## Results for crystals of space group I-42d that contain nitrogen: effective electron mass, density and band gap

Listed below are the calculated effective electron mass, density and band gap of 7 crystals of space group I-42d that contain nitrogen. All values come from LDA calculations carried out in VASP.

| crystal | electron mass (mₑ) | density (g/cm³) | band gap (eV) |
|---|---|---|---|
| TiCdN2 | 0.65 | 5.85 | 1.7 |
| MgSiN2 | 0.42 | 3.21 | 3.4 |
| TiZnN2 | 0.69 | 5.09 | 1.6 |
| Si2PbN4 | 0.32 | 6.50 | 1.0 |
| CaSiN2 | 1.35 | 3.44 | 4.0 |
| AgPN2 | 0.50 | 6.52 | 2.1 |
| MgTiN2 | 0.81 | 3.44 | 2.2 |

- Crystals with a larger band gap tend to have a lower density.
- One exception concerns AgPN2 and TiZnN2. The band gap is larger for AgPN2 (2.1 eV) than for TiZnN2 (1.6 eV), while the density of AgPN2, at 6.52 g/cm³, is higher than that of TiZnN2, at 5.09 g/cm³.
- Among these crystals, the band gap of CaSiN2 is the largest, at 4.0 eV. That of Si2PbN4 is the smallest, at 1.0 eV.

It should be noted that LDA tends to underestimate volumes slightly, which makes the densities slightly too high.